The table gives maximum zone-centre phonon frequency without LO shift and minimum optical phonon frequency for 17 crystals that contain magnesium, calculated with PET-MAD-S 1.6 in UPET. The mean atomic mass is not a calculated result but follows from the formula.

| crystal | mean atomic mass (u) | max. phonon at Γ, no LO shift (cm⁻¹) | min. optical phonon at Γ (cm⁻¹) |
|---|---|---|---|
| MgInP2C2 (Pmm2) | 37.5 | 1179.83 | −35.67 |
| MgCuNCl (I-4m2) | 34.3 | 633.31 | −163.68 |
| MgNi3C (Pm-3m) | 42.5 | 600.47 | 159.78 |
| MgCdPF (P-6m2) | 46.7 | 460.39 | −199.53 |
| MgRuP2 (R3m) | 46.8 | 436.65 | 98.16 |
| LiMgBi (half-Heusler) | 80.1 | 381.66 | 121.12 |
| Mg2SeS (R-3m) | 39.9 | 348.56 | 139.92 |
| MgZn5Te5S (P3m1) | 85.1 | 316.40 | 24.92 |
| MgPbSeS (Pmm2) | 85.6 | 313.40 | 62.52 |
| Mg4Hg2Te3Se3 (P3m1) | 93.2 | 312.76 | 16.89 |
| Mg2Cd2Te3Se (R3m) | 91.9 | 307.17 | 24.86 |
| Mg2Pd (antifluorite) | 51.7 | 253.80 | 181.40 |
| BaSrMg4Bi4 (P-3m1) | 115.8 | 242.72 | 35.50 |
| MgTe3 (P-42_1m) | 101.8 | 237.54 | 16.93 |
| Mg2AuSn (F-43m) | 91.1 | 232.46 | 29.59 |
| Mg3Bi2 (P-3m1) | 98.2 | 229.60 | 57.87 |
| MgHg2AsP (P3m1) | 106.3 | 173.00 | 36.09 |

At the ends of the minimum optical phonon frequency range stand MgCdPF, with −199.53 cm⁻¹, and Mg2Pd, with 181.40 cm⁻¹. In these data, minimum optical phonon frequency does not follow maximum zone-centre phonon frequency without LO shift in any clear way. A negative frequency in the table stands for an imaginary mode, which means the structure is unstable as given. Some of these crystals exist only on paper, and calculations like these do not tell whether all of them can be made.